# Point defects in crystals that contain titanium compared by change in volume per atom and maximum gap near the Fermi level

Below are 19 point defects in crystals that contain titanium. For each, change in volume per atom and maximum gap near the Fermi level were computed with PBE in Quantum ESPRESSO.

| crystal | crystal structure | defect | change in volume (%) | max. gap near the Fermi level (eV) |
|---|---|---|---|---|
| Hf3TiO8 | P-43m | Ta-doped, cell of 48 atoms | 0.5 | 3.49 |
| Ba3HfTi2O9 | Pmm2 | Cl-doped, cell of 30 atoms | 6.8 | 2.36 |
| HfTi3O8 | Cm | 16.7% Nb | 1.7 | 2.48 |
| TiZnO3 | R-3 | Sb-doped, cell of 40 atoms | 2.2 | 2.31 |
| ZrTiO4 | Pmn2_1 | Al-doped, cell of 24 atoms | -1.3 | 3.04 |
| TiSiC2 | P3m1 | Sc-doped, cell of 36 atoms | 1.1 | 0.73 |
| SrTiO3 | cubic perovskite | Cd-doped, cell of 40 atoms | -0.6 | 1.87 |
| HfTiGe2O8 | I-4m2 | Al-doped, cell of 24 atoms | -0.1 | 2.81 |
| TiSiN2O | Cm | 16.7% F | 0.1 | 2.07 |
| BaTiO3 | Amm2 | 25% Ga | -1.6 | 2.55 |
| Ti2Pt2SiGe | P-4m2 | As-doped, cell of 24 atoms | 0.2 | 0.86 |
| TiO2 | I4_1/amd | F-doped, cell of 30 atoms | 0.7 | 2.26 |
| BaSrTi2O6 | P4mm | F-doped, cell of 40 atoms | -0.8 | 1.91 |
| SrTi2PbO6 | Pmm2 | 8.33% N | 1.1 | 1.12 |
| CaTi2PbO6 | P4mm | In-doped, cell of 40 atoms | -0.1 | 1.00 |
| ZrTiPb2O6 | P4mm | 16.7% Cl | 42.0 | 1.95 |
| HfTiO4 | Cm | 12.5% N | 1.9 | 1.62 |
| TiGeO4 | P-42_1m | Nb-doped, cell of 24 atoms | 2.0 | 1.43 |
| PbTiO3 | P4mm | 25% Ag | -2.1 | 1.99 |

No clear link between maximum gap near the Fermi level and change in volume per atom appears here. ZrTiPb2O6 with 16.7% Cl has the largest change in volume per atom in the table, 42.0 %. PbTiO3 with 25% Ag has the smallest change in volume per atom, -2.1 %. Averaged over the 4 crystals that contain lead, the change in volume per atom is 10.2 %. Over all other crystals it is 0.9 %.